The table below lists the calculated surface energy and mean nearest-neighbour distance of 17 films that contain aluminium, obtained with PET-OMat-S+D3(BJ) in UPET.

```
crystal            crystal structure    film  surface energy (J/m²)  mean nearest-neighbour distance (Å)
GaAlSb2(11-20)                   R3m   8.8 Å                  0.710                                2.661
AlGa2Sb2As(010)                 Imm2   8.6 Å                  0.715                                2.562
Al2InSb2As(010)                   Cm   6.6 Å                  0.709                                2.561
Al2InSbAs2(010)                 Imm2   8.5 Å                  0.749                                2.536
Al2GaSbAs2(11-20)               P3m1   8.3 Å                  0.761                                2.486
Al3SbAs2(11-20)                 P3m1   8.3 Å                  0.810                                2.481
Al6SbAs5(10-10)                 P31m   6.1 Å                  0.873                                2.454
GaAlAs2(11-20)                  P3m1   4.0 Å                  0.732                                2.418
AlInP2(010)                   Pmc2_1   6.9 Å                  0.815                                2.418
AlGa4As3P2(11-20)                R3m   7.9 Å                  0.889                                2.386
AlGa3As2P2(010)                   Cm   5.9 Å                  0.975                                2.376
GaAlP2(100)                    P-4m2  13.4 Å                  1.101                                2.344
Al2Ga2InP5(11-20)                R3m   3.9 Å                  0.830                                2.329
Al2GaAsP2(11-20)                P3m1   3.9 Å                  0.856                                2.329
Al2BAs3(010)                    Imm2  22.8 Å                  1.175                                2.220
AlB3As2P2(010)                    Cm   5.1 Å                  1.293                                2.021
ScAl2InN4(11-20)                P3m1   8.3 Å                  1.756                                1.938
```

Surface energy and mean nearest-neighbour distance tend to move in opposite directions here, a higher surface energy mostly coming with a smaller mean nearest-neighbour distance. Compare AlGa4As3P2(11-20) with Al2Ga2InP5(11-20). With 0.889 J/m² against 0.830 J/m², AlGa4As3P2(11-20) has the higher surface energy, and still its mean nearest-neighbour distance is larger: 2.386 Å against 2.329 Å. The surface energy ranges from 0.709 J/m² for Al2InSb2As(010) up to 1.756 J/m² for ScAl2InN4(11-20).